This table covers 15 films with (001) faces. The columns give work function and density of states near the Fermi level, calculated with RPBE using VASP 6.6.1. The crystal structures were relaxed beforehand with PBE.

| crystal | crystal structure | film | work function (eV) | DOS within 0.2 eV of the Fermi level (states/eV per atom) |
|---|---|---|---|---|
| MgCuAs(001) | P4/nmm | 19.0 Å | 3.2 | 0.07 |
| ZrC(001) | rock salt | 7.1 Å | 3.7 | 0.18 |
| PdSe2(001) | Pa-3 | 6.3 Å | 5.0 | 0.24 |
| Ag(001) | – | 10 Å, Ag at the surface | 4.0 | 0.26 |
| Cu2Au3(001) | – | 10 Å, Cu at the surface | 4.0 | 0.31 |
| VO2(001) | P4_2/mnm | 7.1 Å | 4.7 | 0.44 |
| RhSi(001) | P2_1/c | 5.1 Å | 4.4 | 0.45 |
| LaNiBN(001) | P4/nmm | 22.4 Å | 2.0 | 0.52 |
| Ta2WSi6(001) | – | 13 Å, Ta at the surface | 4.0 | 0.58 |
| MnP(001) | – | 9 Å, P at the surface | 4.8 | 0.62 |
| Mn3SbP2(001) | – | 9 Å, Sb at the surface | 4.6 | 0.64 |
| VW2Si6(001) | Fmmm | 6.8 Å | 4.3 | 0.74 |
| CoCu2(001) | I4/mmm | 5.6 Å | 4.5 | 0.86 |
| TiSi2(001) | Fddd | 6.4 Å | 3.7 | 0.92 |
| W(001) | bcc | 4.8 Å | 4.1 | 1.94 |

Knowing the density of states near the Fermi level of a crystal here says little about its work function. Of all entries, W(001) has the highest density of states near the Fermi level (1.94 states/eV per atom). MgCuAs(001) has the lowest (0.07 states/eV per atom).